## Calculated change in volume per atom, gap between filled and empty levels and substitution energy for nitrogen-doped crystals

This entry covers 10 nitrogen-doped crystals. Their change in volume per atom, gap between filled and empty levels and substitution energy come from PBEsol calculations run in VASP.

```
crystal    crystal structure                                                             defect  change in volume (%)  gap between filled and empty levels (eV)  substitution energy (eV)
AlGa2InP4              P-4m2                                          N-doped, cell of 32 atoms                 -3.67                                      0.72                      0.26
GaAlP2                 P-4m2                                          N-doped, cell of 32 atoms                 -3.71                                      1.13                     -0.02
Nb4Ag2O11                R3c                                          N-doped, cell of 34 atoms                  0.67                                      0.19                      4.72
YScO3                    R32                                          N-doped, cell of 30 atoms                  0.73                                      0.43                      5.50
La2O3                  P-3m1  N-doped, −1% biaxial strain in the (0001) plane, cell of 30 atoms                  0.47                                      0.16                      5.36
LiGaO2                  R-3m                                          N-doped, cell of 28 atoms                  0.85                                      0.38                      5.21
MgTiO3                  C2/m                                          N-doped, cell of 30 atoms                  0.45                                      0.71                      5.50
C                   P6_3/mmc                                          N-doped, cell of 48 atoms                 -0.30                                      0.00                      4.22
Si3SnO8                 Cmmm                                          N-doped, cell of 48 atoms                  0.36                                      1.21                      4.25
LiBO2                 P2_1/c                                          N-doped, cell of 32 atoms                  2.03                                      1.24                      5.34
```

The gap between filled and empty levels does not follow the substitution energy in any clear way here. Take N-doped La2O3 and N-doped LiBO2: their substitution energy hardly differs (5.36 eV versus 5.34 eV), yet their gap between filled and empty levels is 0.16 eV and 1.24 eV. N-doped LiBO2 has the largest gap between filled and empty levels in the table, at 1.24 eV, and N-doped C the smallest, at 0.00 eV.

All defects here are neutral. Their energies refer to atoms exchanged with the pure elements.